### Films with (010) faces: density of states near the Fermi level and work function

This table covers 9 films with (010) faces and gives density of states near the Fermi level and work function for each. The values come from PBEsol calculations run in GPAW.

```
crystal	crystal structure	film	DOS within 0.2 eV of the Fermi level (states/eV per atom)	work function (eV)
Zr2GaBi(010)	Amm2	3.9 Å	1.317	4.05
Nb5Mn3Fe2(010)	–	11 Å, Fe at the surface	1.017	4.32
HfTaSi(010)	Ima2	9.5 Å	0.865	3.53
Ti2NiPtSi2(010)	P2_1/m	3.7 Å	0.776	4.56
TaW2Mo(010)	–	9 Å, Mo at the surface	0.707	4.66
Ti2Ir2Si3Ge(010)	–	9 Å, Ge at the surface	0.668	4.61
Ni2Si(010)	Pnma	7.4 Å	0.567	5.05
HfTiSi2(010)	Pmn2_1	6.6 Å	0.518	2.94
ZrTiC2(010)	Pmmn	6.8 Å	0.191	4.20
```

In this table the density of states near the Fermi level neither rises nor falls with the work function in any clear way. The largest work function belongs to Ni2Si(010) (5.05 eV), and the smallest work function to HfTiSi2(010) (2.94 eV).